For 11 crystals that contain antimony, the band gaps were calculated with HSE06@PBE in GPAW and are given below. The structures used here come from an earlier relaxation with r2SCAN. The column for mean atomic mass is derived from the formula alone.

| crystal | structure | mean atomic mass (u) | band gap (eV) |
|---|---|---|---|
| BSbO4 | I4_1/amd | 32.76 | 3.562 |
| Ta6NbSbN8O8 | P1 | 64.18 | 3.403 |
| Na3SbSeS3 | R3m | 45.74 | 2.809 |
| Al5GaSbAs3P2 | Cm | 51.09 | 1.583 |
| K4ZnSb2 | C222_1 | 66.47 | 1.524 |
| CaMg2Sb2 | P-3m1 | 66.44 | 1.458 |
| Al4SbAs3 | Amm2 | 56.81 | 1.394 |
| K3Sb | Fm-3m | 59.76 | 1.353 |
| Rb3Sb | Fm-3m | 94.54 | 1.082 |
| AlIn2Sb3 | Imm2 | 103.65 | 0.778 |
| Rb3Sb | P6_3/mmc | 94.54 | 0.634 |

Across the table, the mean atomic mass largely falls as the band gap rises. K4ZnSb2 has a larger band gap than K3Sb, 1.524 eV against 1.353 eV, but a higher mean atomic mass, 66.47 u against 59.76 u. This runs against the trend. Likewise, Ta6NbSbN8O8 has a larger band gap than Al5GaSbAs3P2 (3.403 eV vs. 1.583 eV) but the higher mean atomic mass of the two (64.18 u vs. 51.09 u).